**Density and volume per atom for a set of crystals that contain lead**

We calculated the density and volume per atom of 13 crystals that contain lead. The method was r2SCAN, and the program was the unnamed code. The results fill the table below. No calculation went into the mean atomic mass. The formula determines it.

```json
[
  {"crystal": "Si4PbC5 (P3m1)", "density (g/cm³)": 5.37, "volume per atom (Å³)": 11.745, "mean atomic mass (u)": 38},
  {"crystal": "CaTi2PbO6 (P4mm)", "density (g/cm³)": 5.92, "volume per atom (Å³)": 12.323, "mean atomic mass (u)": 44},
  {"crystal": "BaTi2PbO6 (P4/mmm)", "density (g/cm³)": 7.14, "volume per atom (Å³)": 12.464, "mean atomic mass (u)": 54},
  {"crystal": "ScVPb2O6 (Amm2)", "density (g/cm³)": 7.34, "volume per atom (Å³)": 13.720, "mean atomic mass (u)": 61},
  {"crystal": "ZrTiPb2O6 (Amm2)", "density (g/cm³)": 7.84, "volume per atom (Å³)": 13.750, "mean atomic mass (u)": 65},
  {"crystal": "HfTi2Pb3O9 (Cm)", "density (g/cm³)": 8.67, "volume per atom (Å³)": 13.270, "mean atomic mass (u)": 69},
  {"crystal": "PbBiSbS3O3 (P1)", "density (g/cm³)": 6.32, "volume per atom (Å³)": 19.912, "mean atomic mass (u)": 76},
  {"crystal": "Zr2AlRh4Pb (R-3m)", "density (g/cm³)": 10.23, "volume per atom (Å³)": 16.806, "mean atomic mass (u)": 104},
  {"crystal": "Zn3PbTe4 (P6_3mc)", "density (g/cm³)": 5.81, "volume per atom (Å³)": 32.650, "mean atomic mass (u)": 114},
  {"crystal": "Cu2HgPbTe4 (I-42m)", "density (g/cm³)": 6.97, "volume per atom (Å³)": 31.151, "mean atomic mass (u)": 131},
  {"crystal": "CsPbI3 (cubic perovskite)", "density (g/cm³)": 4.71, "volume per atom (Å³)": 50.812, "mean atomic mass (u)": 144},
  {"crystal": "NaPb3 (Cu3Au type)", "density (g/cm³)": 9.13, "volume per atom (Å³)": 29.306, "mean atomic mass (u)": 161},
  {"crystal": "La4InSnPb4 (P4/m)", "density (g/cm³)": 8.38, "volume per atom (Å³)": 32.073, "mean atomic mass (u)": 162}
]
```

The volume per atom ranges from 11.745 Å³ for Si4PbC5 up to 50.812 Å³ for CsPbI3. The mean atomic mass and the volume per atom tend to rise together. Where the mean atomic mass is higher, the volume per atom is usually larger too. NaPb3 and Zn3PbTe4 go against the trend. The mean atomic mass is 161 u for NaPb3 and 114 u for Zn3PbTe4. But the volume per atom is 29.306 Å³ for NaPb3 and 32.650 Å³ for Zn3PbTe4, so it is smaller for NaPb3. Group the crystals by whether they contain oxygen. The 6 that do have a mean volume per atom of 14.240 Å³. The others have 29.220 Å³.